**Calculated net spin moment per atom and volume per atom for crystals that contain oxygen**

We use VASP to calculate, with PBEsol, the net spin moment per atom and volume per atom of 9 crystals that contain oxygen. The table collects the results.

| crystal | structure | net moment per atom (μB) | volume per atom (Å³) |
|---|---|---|---|
| CdCoO2 | P3m1 | 0.758 | 13.42 |
| YInFe2O6 | R32 | 0.547 | 10.37 |
| FeSO4 | Pnma | 0.667 | 11.62 |
| GdBi2IO4 | P4/mmm | 0.875 | 18.24 |
| Ca2TiMnO6 | Fm-3m | 0.300 | 10.75 |
| Sc2Al3InCu3O12 | Cm | 0.132 | 10.84 |
| TiMn2O4 | spinel | 1.428 | 11.27 |
| La3AlFe2O9 | Cmmm | 0.404 | 11.01 |
| ScTiAl2O6 | P-3m1 | 0.100 | 10.10 |

- Crystals with a larger net spin moment per atom mostly have a larger volume per atom as well.
- YInFe2O6 and Sc2Al3InCu3O12 break the tendency. The net spin moment per atom is larger for YInFe2O6 (0.547 μB, against 0.132 μB), while the volume per atom is smaller for YInFe2O6 (10.37 Å³, against 10.84 Å³).
- We find the largest volume per atom for GdBi2IO4, at 18.24 Å³, and the smallest volume per atom for ScTiAl2O6, at 10.10 Å³.